**Results for crystals that contain gallium: effective electron mass and effective hole mass**

This table gives the effective electron mass and effective hole mass for 11 crystals that contain gallium. The values come from calculations with r2SCAN+D3(BJ), done in GPAW 26.7.0. The geometry of each crystal was relaxed beforehand, using PBE+D3(BJ). The mean atomic mass depends only on the formula, not on the calculations.

| crystal | structure | electron mass (mₑ) | hole mass (mₑ) | mean atomic mass (u) |
|---|---|---|---|---|
| AlGa4In3Te8 | P3m1 | 0.31 | 0.203 | 104.45 |
| GaTe | P-6m2 | 0.36 | 0.185 | 98.66 |
| GaInSe2 | R3m | 0.11 | 0.209 | 85.62 |
| GaInSe2 | Pm | 0.13 | 0.222 | 85.62 |
| Ga4Te2SeS | P3m1 | 0.13 | 0.209 | 80.64 |
| Ga2In4Se3S3 | Cm | 0.25 | 0.395 | 77.65 |
| Ga7InSe8 | P3m1 | 0.13 | 0.259 | 77.17 |
| Ga4TeSeS2 | P3m1 | 0.16 | 0.270 | 68.70 |
| Ga2SeS | P-6m2 | 0.19 | 0.344 | 62.62 |
| GaInS2 | R3m | 0.19 | 0.351 | 62.17 |
| GaS | P-6m2 | 0.50 | 0.423 | 50.89 |

Knowing the effective electron mass of a crystal here says little about its effective hole mass. Of all crystals in the table, GaS has the largest effective electron mass, at 0.50 mₑ. The smallest effective electron mass belongs to GaInSe2 (R3m), at 0.11 mₑ. The mean effective electron mass is 0.16 mₑ for the 7 crystals that contain selenium. It is 0.34 mₑ for the remaining crystals.